# Results for crystals that contain platinum, volume per atom, net spin moment per atom and density

Here are calculated values for 14 crystals that contain platinum, covering volume per atom, net spin moment per atom and density, obtained with PBE using VASP 6.6.1. The mean atomic mass does not depend on the calculations at all, as it is fixed by the formula.

| crystal | structure | mean atomic mass (u) | volume per atom (Å³) | net moment per atom (μB) | density (g/cm³) |
|---|---|---|---|---|---|
| FeNi3Pt4 | P4mm | 126.53 | 13.592 | 0.810 | 15.46 |
| Fe2NiPt3 | P2/m | 125.94 | 13.825 | 1.295 | 15.13 |
| Mn3Co2Pt5 | P2/m | 125.81 | 14.280 | 1.654 | 14.63 |
| CoCuAgPt | Pmmm | 106.36 | 14.298 | 0.539 | 12.35 |
| Ni2PdPt | Pmmm | 104.72 | 13.324 | 0.539 | 13.05 |
| Mn5Pd3Pt2 | P2/m | 98.41 | 15.157 | 2.222 | 10.78 |
| Fe2CoPt | R3m | 91.43 | 12.947 | 1.874 | 11.73 |
| Fe2NiPt | C2/m | 91.37 | 12.755 | 1.625 | 11.89 |
| Fe3Ni7Pt2 | Pmmm | 80.71 | 12.045 | 1.185 | 11.13 |
| Fe3Ni2Pt | C2/m | 80.00 | 12.235 | 1.626 | 10.86 |
| Ni7Pt | Fm-3m | 75.74 | 11.604 | 0.607 | 10.84 |
| Fe6Co2Ni3Pt | Pm | 68.67 | 11.789 | 1.770 | 9.67 |
| Al2Co5Pt | R-3m | 67.96 | 12.154 | 0.867 | 9.29 |
| Fe8Co7Pt | P4/mmm | 65.90 | 11.780 | 2.166 | 9.29 |

There is a general tendency for the density to be higher where the mean atomic mass is higher, with some exceptions. This does not hold for Mn5Pd3Pt2 and Fe3Ni7Pt2: the mean atomic mass of Mn5Pd3Pt2 is higher (98.41 u compared with 80.71 u), but its density is lower, 10.78 g/cm³ against 11.13 g/cm³. The reason Mn5Pd3Pt2 ends up less dense than Fe3Ni7Pt2 despite its heavier atoms is that each atom occupies more space, 15.157 Å³ compared with 12.045 Å³. Density is the mean atomic mass over the volume per atom, so the extra volume outweighs the extra mass. With PBE, volumes usually come out slightly larger than measured, so the densities are slightly too low.